The table lists the formation energy, mean nearest-neighbour distance and density of 10 crystals of space group Cm, calculated with rVV10 in Quantum ESPRESSO.

| crystal | formation energy (eV/atom) | mean nearest-neighbour distance (Å) | density (g/cm³) |
|---|---|---|---|
| Bi2Te2Se | -0.245 | 3.071 | 7.242 |
| Bi2TeSe2 | -0.312 | 2.984 | 7.228 |
| Bi4TeSe5 | -0.335 | 2.968 | 7.205 |
| Bi3As | 0.065 | 2.927 | 8.885 |
| Sb3As | 0.053 | 2.771 | 5.925 |
| AsP3 | 0.036 | 2.292 | 3.265 |
| B3As | 0.630 | 1.763 | 3.455 |
| InB2PN2 | -0.214 | 1.650 | 3.656 |
| GaB2PN2 | -0.400 | 1.615 | 3.016 |
| AlB2PN2 | -0.605 | 1.605 | 2.168 |

Crystals with a larger mean nearest-neighbour distance mostly had a higher density as well. Bi2TeSe2 was an exception when compared with Bi3As. Its mean nearest-neighbour distance was larger, 2.984 Å against 2.927 Å, and yet its density was lower, 7.228 g/cm³ against 8.885 g/cm³. For AlB2PN2 2.168 g/cm³, GaB2PN2 3.016 g/cm³, InB2PN2 3.656 g/cm³, in which one element moved down its group, the density went up at every step.

Whether each of these crystals can actually be made was not shown by the calculations. Some of them exist only on paper.